Computed change in volume per atom, maximum atomic spin moment and substitution energy of selected erbium-doped crystals that contain oxygen

Calculations with PBEsol in the unnamed plane-wave code provided the change in volume per atom, maximum atomic spin moment and substitution energy of the 7 erbium-doped crystals that contain oxygen in the table.

| crystal | crystal structure | defect | change in volume (%) | max. spin moment of an atom (μB) | substitution energy (eV) |
|---|---|---|---|---|---|
| La2O3 | P-3m1 | Er-doped, cell of 45 atoms | -1.01 | 2.9 | 0.52 |
| LaAlO3 | R-3c | Er-doped, cell of 40 atoms | -0.81 | 2.8 | 0.95 |
| HfO2 | P4_2/nmc | Er-doped, cell of 24 atoms | 0.80 | 3.1 | 2.32 |
| Al2O3 | C2/m | Er-doped, cell of 60 atoms | 2.16 | 2.9 | 1.41 |
| BaTiO3 | Amm2 | Er-doped, cell of 40 atoms | 2.97 | 3.1 | 1.94 |
| IrO2 | P4_2/mnm | Er-doped, cell of 24 atoms | 3.89 | 2.8 | -5.16 |
| SiO2 | P3_221 | Er-doped, cell of 27 atoms | 8.32 | 3.1 | 1.98 |

Of the crystals in the table, Er-doped HfO2 has the highest substitution energy (2.32 eV) and Er-doped IrO2 the lowest substitution energy (-5.16 eV). With some exceptions, the crystals with a larger maximum atomic spin moment are also those with a higher substitution energy. Although the maximum atomic spin moment of Er-doped La2O3 (2.9 μB) is larger than that of Er-doped LaAlO3 (2.8 μB), the substitution energy of Er-doped La2O3 (0.52 eV) is lower than that of Er-doped LaAlO3 (0.95 eV).

Energies are reported for neutral defects, with atoms added or removed relative to the pure elements.